The density of states near the Fermi level and volume per atom of 15 crystals of space group R3m were calculated with vdW-DF-C09 in SIESTA 5.4.2 and are tabulated below.

| crystal | DOS within 0.2 eV of the Fermi level (states/eV per atom) | volume per atom (Å³) |
|---|---|---|
| Mo3N2 | 0.5 | 11.12 |
| ZnGeO3 | 0.2 | 11.36 |
| Ta5AlSiC3 | 0.3 | 13.36 |
| HfTiC | 0.6 | 14.41 |
| AlBSbN | 0.1 | 14.73 |
| Hf5AlSiC3 | 0.3 | 15.20 |
| Ga2In2AsN3 | 0.1 | 16.43 |
| Cu5SeS4 | 0.8 | 17.92 |
| In2PN | 0.1 | 20.73 |
| InBSbAs | 0.3 | 21.43 |
| SnSeS | 0.4 | 22.80 |
| GeBiSbSe4 | 0.4 | 25.35 |
| In2Ge2Te4S | 0.3 | 27.96 |
| Ge5Pb3 | 0.4 | 28.60 |
| Ga2In2Sb3As | 0.1 | 30.88 |

Across the table, volume per atom does not follow density of states near the Fermi level in any evident way. Averaged over the 3 crystals that contain carbon, the volume per atom is 14.32 Å³, compared with 20.78 Å³ for the rest.